# A survey of density of states near the Fermi level and work function in films with (11-20) faces

Listed below are 17 films with (11-20) faces together with their density of states near the Fermi level and work function, as calculated with PBEsol in CP2K. These calculations start from structures previously relaxed with r2SCAN.

| crystal | crystal structure | film | DOS within 0.2 eV of the Fermi level (states/eV per atom) | work function (eV) |
|---|---|---|---|---|
| AgPtBi2(11-20) | P-3m1 | 8.9 Å | 0.48 | 4.44 |
| MgSc2N(11-20) | P6_3/mmc | 8.0 Å | 0.98 | 3.15 |
| NbSiC2(11-20) | R3m | 4.8 Å | 0.27 | 4.34 |
| TaMoCN(11-20) | P-6m2 | 4.4 Å | 0.65 | 4.14 |
| Ta2N(11-20) | P-31m | 7.9 Å | 0.55 | 3.97 |
| CuAuSnBi(11-20) | P3m1 | 4.4 Å | 0.48 | 4.37 |
| Hf2AlN(11-20) | P6_3/mmc | 7.9 Å | 0.56 | 3.35 |
| Ag3Pd(11-20) | P-6m2 | 8.4 Å | 0.46 | 4.45 |
| Al3Ir(11-20) | R-3m | 8.6 Å | 0.46 | 4.32 |
| Ni2BiAs(11-20) | P-6m2 | 5.7 Å | 0.76 | 4.52 |
| HfTaC2(11-20) | R-3m | 6.4 Å | 0.40 | 3.85 |
| TaSi2C3(11-20) | P3m1 | 5.6 Å | 0.41 | 4.52 |
| HfP(11-20) | P6_3/mmc | 3.6 Å | 0.40 | 5.07 |
| NbAlN2(11-20) | R-3m | 5.8 Å | 0.41 | 3.90 |
| SrAlGe(11-20) | P-6m2 | 12.9 Å | 0.38 | 3.68 |
| Cu2Ag(11-20) | P-3m1 | 5.4 Å | 0.42 | 4.49 |
| Nb2SbC(11-20) | P6_3/mmc | 6.6 Å | 0.71 | 4.25 |

Of the crystals in the table, HfP(11-20) has the largest work function, at 5.07 eV, and MgSc2N(11-20) the smallest, at 3.15 eV. In this table, the density of states near the Fermi level and the work function show no clear relation to each other. Averaged over the 5 crystals that contain nitrogen, the work function is 3.70 eV, compared with 4.36 eV for the remaining ones.